## Calculated formation energy, transverse speed of sound and shear modulus for crystals of three elements

For 10 crystals of three elements, the formation energy, transverse speed of sound and shear modulus were calculated with MACE-MPA-0, using MACE, and are collected in the following table. The column with the mean atomic mass is given by the formula alone and is not a calculated result.

| crystal | formation energy (eV/atom) | transverse speed of sound (km/s) | mean atomic mass (u) | shear modulus (GPa) |
|---|---|---|---|---|
| Hf3Sn3O2 (P-62m) | −1.415 | 2.23 | 115 | 47.7 |
| Ga2SbAs (P-4m2) | −0.232 | 2.29 | 84 | 27.4 |
| GaAlAs2 (P-4m2) | −0.421 | 2.80 | 62 | 34.1 |
| MnCoNi6 (Pmm2) | −0.038 | 3.10 | 58 | 82.8 |
| SnSiO4 (Pnc2) | −2.165 | 3.13 | 35 | 56.2 |
| GdTiO3 (cubic perovskite) | −3.196 | 3.20 | 51 | 71.6 |
| ZrVC2 (R3m) | −0.097 | 3.22 | 42 | 51.7 |
| CaScSi (P4/nmm) | −0.507 | 3.36 | 38 | 29.2 |
| BeFeCo2 (Heusler) | −0.163 | 3.58 | 46 | 93.7 |
| ZrCo6Si6 (P6/mmm) | −0.576 | 4.04 | 47 | 106.0 |

The transverse speed of sound and the mean atomic mass broadly run in opposite directions: the crystals with a higher transverse speed of sound mostly have a lower mean atomic mass. This does not hold for ZrCo6Si6 and SnSiO4. The transverse speed of sound of ZrCo6Si6 is higher (4.04 km/s against 3.13 km/s), but its mean atomic mass is higher, at 47 u against 35 u. The mean transverse speed of sound is 3.57 km/s among the 3 crystals that contain cobalt and 2.89 km/s among the others.